### Calculated minimum direct gap and electron affinity for films that contain sulfur

We ran PW91 calculations in SIESTA for 11 films that contain sulfur. The table shows the resulting minimum direct gap and electron affinity. The crystal structures were relaxed beforehand with another method, PBEsol.

```
crystal             crystal structure    film  minimum direct gap (eV)  electron affinity (eV)
Mg2Zn3Se2S3(11-20)                R3m   7.9 Å                    2.915                    3.16
Pb5Se4S(110)                   I4/mmm   9.1 Å                    0.768                    3.59
Pb2P2S7(001)                       C2  14.6 Å                    1.926                    4.00
Cu2GeS3(010)                       Cc  16.7 Å                    0.540                    4.59
K3SbS4(001)                     I-43m  15.3 Å                    2.185                    3.34
Sn2SeS3(110)                     Imm2  15.7 Å                    0.535                    5.21
Mg4CdS5(100)                    I-4m2   4.0 Å                    3.227                    2.94
AlGaS3(010)                      C2/m   3.6 Å                    1.532                    3.98
Mg3HgTe3S(11-20)                 P3m1   6.7 Å                    2.216                    3.18
Pb5Te2Se2S(11-20)                 R3m   4.4 Å                    1.519                    3.22
Pb5TeSeS3(11-20)                  R3m   4.3 Å                    1.654                    3.06
```

Compare the minimum direct gap and electron affinity columns. Mostly, where the minimum direct gap is larger, the electron affinity is smaller. Compare Pb2P2S7(001) (minimum direct gap 1.926 eV, electron affinity 4.00 eV) with Pb5Te2Se2S(11-20) (minimum direct gap 1.519 eV, electron affinity 3.22 eV). Pb2P2S7(001) has the larger minimum direct gap, yet the larger electron affinity. The minimum direct gap is largest for Mg4CdS5(100) (3.227 eV) and smallest for Sn2SeS3(110) (0.535 eV).